## Computed density, mean nearest-neighbour distance and formation energy for crystals of space group P-3m1 that contain tin

Listed here are 15 crystals of space group P-3m1 that contain tin together with their density, mean nearest-neighbour distance and formation energy, which were computed with PBE using VASP 6.6.1. The mean atomic mass listed in the table is not a result of the calculations but follows directly from the chemical formula.

| crystal | mean atomic mass (u) | density (g/cm³) | mean nearest-neighbour distance (Å) | formation energy (eV/atom) |
|---|---|---|---|---|
| AgAuPd6Sn4 | 118.2 | 11.01 | 2.765 | −0.4002 |
| Au5PdSn6 | 150.3 | 10.78 | 2.843 | −0.2511 |
| CuAu5Sn6 | 146.7 | 10.62 | 2.794 | −0.1787 |
| ZrSn2Pb3O9 | 72.9 | 8.48 | 2.217 | −1.7424 |
| AuSn2Sb | 139.0 | 8.43 | 2.962 | −0.0400 |
| HfSn2O6 | 56.9 | 8.41 | 2.196 | −2.0842 |
| CoCu5Sn6 | 90.7 | 7.97 | 2.614 | −0.0195 |
| SrAu2SnO4 | 83.0 | 7.64 | 2.081 | −1.1001 |
| Sn2PbSe3 | 113.6 | 6.60 | 3.045 | −0.4767 |
| Ge2SnSe3 | 83.5 | 5.69 | 2.876 | −0.2784 |
| Sn3Se2S | 91.0 | 5.63 | 2.981 | −0.4206 |
| Sr3Ti2SnO9 | 41.4 | 5.38 | 2.138 | −2.8325 |
| Ge3Sn | 84.1 | 5.15 | 2.547 | 0.0527 |
| GeSn2S3 | 67.7 | 4.82 | 2.835 | −0.3231 |
| SrAl2SnO6 | 35.6 | 4.75 | 1.940 | −2.3455 |

The formation energy and the mean atomic mass tend to rise together: where the formation energy is higher, the mean atomic mass is mostly higher too. The tendency does not hold for every pair. Ge2SnSe3 has the higher formation energy (−0.2784 eV/atom against −0.4767 eV/atom for Sn2PbSe3), yet its mean atomic mass of 83.5 u is lower than that of Sn2PbSe3, at 113.6 u.

Ge3Sn and AgAuPd6Sn4 likewise depart from the tendency, since Ge3Sn has the higher formation energy (0.0527 eV/atom versus −0.4002 eV/atom) while its mean atomic mass of 84.1 u is lower than the 118.2 u found for AgAuPd6Sn4. Of all the crystals in the table, Ge3Sn shows the highest formation energy (0.0527 eV/atom) and Sr3Ti2SnO9 the lowest (−2.8325 eV/atom).